Shown below are 10 crystals of space group P-6m2 with their longitudinal speed of sound, formation energy and elastic constant C33. All values were calculated with r2SCAN using the unnamed plane-wave code.

\begin{tabular}{lrrr}
\hline
crystal & longitudinal speed of sound (km/s) & formation energy (eV/atom) & C33 (GPa) \\
\hline
BaAlGa & 4.238 & -0.44 & 71 \\
Al3Cd & 5.007 & 0.10 & 108 \\
InAg2Au & 3.192 & 0.01 & 141 \\
NbAlMoC & 7.277 & -0.41 & 319 \\
NbMoSiC & 7.339 & -0.39 & 333 \\
TiTaCo6 & 6.321 & -0.06 & 486 \\
TaCo6W & 6.127 & 0.02 & 551 \\
HfTi2NbN4 & 7.711 & -1.68 & 621 \\
HfNb2VN4 & 7.705 & -1.36 & 655 \\
VW3N4 & 6.854 & -0.49 & 767 \\
\hline
\end{tabular}

Of the crystals in the table, Al3Cd has the highest formation energy at 0.10 eV/atom, and HfTi2NbN4 has the lowest, at -1.68 eV/atom. As a rule, a higher longitudinal speed of sound goes with a lower formation energy, though the pattern is not strict. The trend does not hold everywhere. Compared with BaAlGa, TiTaCo6 has a higher longitudinal speed of sound (6.321 km/s against 4.238 km/s), but its formation energy is higher (-0.06 eV/atom against -0.44 eV/atom). Al3Cd is another exception: it has the higher longitudinal speed of sound (5.007 km/s against 3.192 km/s for InAg2Au), yet its formation energy is higher, at 0.10 eV/atom compared with 0.01 eV/atom. Of the crystals listed, 3 contain nitrogen. Their mean formation energy is -1.18 eV/atom, while that of the others is -0.17 eV/atom. Whether every one of these crystals can actually be made is not something these calculations reveal. Some are known only on paper.